# Calculated elastic constant C12, lattice parameter a and density for a set of crystals of space group Pm-3n

For 11 crystals of space group Pm-3n, the elastic constant C12, lattice parameter a and density given here were obtained from calculations with SevenNet-0, performed in SevenNet.

| crystal | C12 (GPa) | a (Å) | density (g/cm³) |
|---|---|---|---|
| MgZr3 | 55 | 5.6622 | 5.452 |
| V3Ni | 132 | 4.6794 | 6.856 |
| ZnPd3O4 | 136 | 5.7616 | 7.790 |
| Nb3Ni | 143 | 5.1062 | 8.417 |
| Nb3Co | 160 | 5.0773 | 8.568 |
| Zr3Tl | 65 | 5.6904 | 8.617 |
| Nb3Sb | 127 | 5.3124 | 8.871 |
| Nb3Bi | 85 | 5.3977 | 10.299 |
| Nb3Hg | 137 | 5.3107 | 10.628 |
| ReMo3 | 234 | 5.0218 | 12.431 |
| Ta3Au | 160 | 5.2485 | 16.994 |

Of all the entries, ReMo3 shows the highest elastic constant C12 (234 GPa), while MgZr3 shows the lowest elastic constant C12 (55 GPa). As a rule, though with some deviations, the crystals whose lattice parameter a is larger are those whose elastic constant C12 is lower. Ta3Au and V3Ni do not follow the tendency. The lattice parameter a is 5.2485 Å for Ta3Au and 4.6794 Å for V3Ni, so larger for Ta3Au, while the elastic constant C12 of Ta3Au (160 GPa) is higher than that of V3Ni (132 GPa).